# Calculated density and mean nearest-neighbour distance of crystals that contain titanium

We calculated the density and mean nearest-neighbour distance of 9 crystals that contain titanium with r2SCAN, using VASP, and collected the results in the table.

| crystal | structure | density (g/cm³) | mean nearest-neighbour distance (Å) |
|---|---|---|---|
| Hf3TiN4 | P2_1/m | 11.973 | 2.1903 |
| HfTi2Mo3N6 | P3m1 | 8.753 | 2.1644 |
| TiTaSi2 | P2_1/m | 7.925 | 2.4807 |
| La3TiBi2O9 | Cmmm | 7.480 | 2.1564 |
| TiNb2CN2 | I4/mmm | 7.122 | 2.1275 |
| TiGe | R-3m | 6.172 | 2.7443 |
| ZrTi2 | P6/mmm | 5.350 | 2.8193 |
| TiSeS | Pc | 3.188 | 2.3116 |
| TiNbO4 | Imm2 | 3.122 | 1.8962 |

In this table, density and mean nearest-neighbour distance show no clear relation. Averaged over the 3 crystals that contain nitrogen, the density is 9.283 g/cm³. The remaining crystals average 5.540 g/cm³.